Elastic constant C44 and Poisson's ratio of crystals that contain selenium

Here we turn to 11 crystals that contain selenium. Their elastic constant C44 and Poisson's ratio, as calculated with PBEsol+D3(BJ) in SIESTA 5.4.2, are listed in the table that follows. We should add that the mean atomic mass does not come from the calculations, since it is fixed by the chemical formula alone.

```
crystal           mean atomic mass (u)  C44 (GPa)  Poisson's ratio
Zn4SeS3 (P-43m)                  54.58         46           0.3168
MgSe (rock salt)                 51.64         44           0.2132
Zn4Te3Se (P-43m)                 90.41         30           0.3209
ZnHgSe2 (P-4m2)                 105.98         23           0.4003
AlHgAsSe (R3m)                   95.37         22           0.3401
MgCd4Se5 (I-4m2)                 86.88         21           0.3839
Ga2SeS (P-6m2)                   62.62         18           0.2333
InSe (P-6m2)                     96.90         17           0.2818
HgCdSe2 (P-4m2)                 117.74         16           0.4146
MgCd3Se2S2 (R3m)                 72.95         12           0.3871
Cd2HgSe3 (P3m1)                 110.39         10           0.4110
```

In the table, HgCdSe2 has the highest Poisson's ratio and MgSe the lowest, with values of 0.4146 and 0.2132 respectively. On the whole, crystals with a higher mean atomic mass also tend to have a higher Poisson's ratio, although the trend is not without exceptions. Looking closely, InSe and MgCd3Se2S2 do not fit the pattern. The mean atomic mass is 96.90 u for InSe and 72.95 u for MgCd3Se2S2, while the Poisson's ratio is 0.2818 for InSe and 0.3871 for MgCd3Se2S2, so the Poisson's ratio of InSe is lower. Among the crystals, 4 contain cadmium. Their Poisson's ratio averages 0.3992, and that of the others averages 0.3009.